# Crystals of space group P2_1/c: mean nearest-neighbour distance and density

Calculated mean nearest-neighbour distance and density for 9 crystals of space group P2_1/c. Method: PET-OMAD-S. Code: UPET 0.3.1. Not computed: mean atomic mass. It is fixed by the formula.

| crystal | mean nearest-neighbour distance (Å) | mean atomic mass (u) | density (g/cm³) |
|---|---|---|---|
| SiO2 | 1.62 | 20.0 | 2.54 |
| K6Si2O7 | 2.06 | 26.9 | 2.64 |
| MgSiO3 | 1.70 | 20.1 | 3.19 |
| LiNbO3 | 1.90 | 29.6 | 4.10 |
| RuP4 | 2.22 | 45.0 | 4.92 |
| GeTe2O6 | 1.91 | 47.1 | 5.40 |
| CuTe2I | 2.55 | 111.4 | 6.08 |
| TaNO | 2.02 | 70.3 | 11.04 |
| WO2 | 2.02 | 71.9 | 12.09 |

Where the mean atomic mass is higher, the mean nearest-neighbour distance is mostly larger as well. One case that does not fit: GeTe2O6 against K6Si2O7. The mean atomic mass of GeTe2O6 is higher (47.1 u against 26.9 u). Its mean nearest-neighbour distance is smaller (1.91 Å against 2.06 Å). Another exception: WO2 against RuP4. The mean atomic mass of WO2 is higher, 71.9 u against 45.0 u. Its mean nearest-neighbour distance is still smaller, 2.02 Å against 2.22 Å. CuTe2I has the largest mean nearest-neighbour distance in the table, 2.55 Å. SiO2 has the smallest, 1.62 Å.